**Crystals with the half-Heusler structure: calculated lattice thermal conductivity at 300 K, mean nearest-neighbour distance and maximum zone-centre phonon frequency without LO shift**

For 7 crystals with the half-Heusler structure I calculated the lattice thermal conductivity at 300 K, mean nearest-neighbour distance and maximum zone-centre phonon frequency without LO shift with PET-OMat-S+D3(BJ) in UPET. The results are in the table that follows.

| crystal | lattice thermal conductivity at 300 K (W/(m K)) | mean nearest-neighbour distance (Å) | max. phonon at Γ, no LO shift (cm⁻¹) |
|---|---|---|---|
| LiZnP | 12 | 2.442 | 396.9 |
| TiCoBi | 32 | 2.579 | 246.2 |
| TiPdGe | 28 | 2.551 | 257.1 |
| TiCoAs | 32 | 2.399 | 295.5 |
| LiCdP | 6 | 2.609 | 302.9 |
| TaFeSb | 27 | 2.552 | 276.4 |
| LiMgP | 12 | 2.555 | 359.8 |

Taking only the 3 crystals that contain phosphorus, I get a mean lattice thermal conductivity at 300 K of 10 W/(m K), compared with 30 W/(m K) for all other entries. I see a tendency for the maximum zone-centre phonon frequency without LO shift to run against the lattice thermal conductivity at 300 K: where the lattice thermal conductivity at 300 K is higher, the maximum zone-centre phonon frequency without LO shift is mostly lower. I find that LiZnP and LiCdP break the tendency. LiZnP has the higher lattice thermal conductivity at 300 K (12 W/(m K) to 6 W/(m K)), while its maximum zone-centre phonon frequency without LO shift, 396.9 cm⁻¹, is higher than that of LiCdP, 302.9 cm⁻¹.